### Results for crystals that contain platinum: volume per atom and formation energy

Using VASP with PBE+D3(BJ), we computed volume per atom and formation energy for 16 crystals that contain platinum. The values follow.

| crystal | structure | volume per atom (Å³) | formation energy (eV/atom) |
|---|---|---|---|
| TiPtMo2S8 | P3m1 | 17.69 | -0.7584 |
| HfPt2TeS5 | Cm | 20.64 | -0.7106 |
| NbPtS4 | P2/m | 18.79 | -0.6398 |
| ZrPtP2I2 | Pm | 23.31 | -0.5784 |
| VPt3S8 | P2/m | 17.44 | -0.5255 |
| PtSn2S6 | P-3m1 | 20.83 | -0.4976 |
| ZrPtAs2Cl2 | P2/m | 21.29 | -0.4653 |
| PtSeS | P-3m1 | 18.40 | -0.4011 |
| Pt2SnSe5S | Cm | 21.20 | -0.3988 |
| PtSnSe4 | C2/c | 22.80 | -0.3926 |
| Pt3Te5Se | R3 | 23.43 | -0.3852 |
| PtSn3Se8 | C2/m | 24.13 | -0.3728 |
| PtSn2Se6 | P-3m1 | 23.50 | -0.3654 |
| PdPtTe2S2 | Pm | 20.00 | -0.3624 |
| PdPtS2 | C2/m | 17.08 | -0.2617 |
| Pt2Re2TeSe7 | Pm | 20.46 | -0.0026 |

No clear link between the formation energy and the volume per atom appears here. Mean volume per atom: 19.12 Å³ for the 9 crystals that contain sulfur, 22.70 Å³ for the others. Values of volume per atom run from 17.08 Å³ (PdPtS2) up to 24.13 Å³ (PtSn3Se8).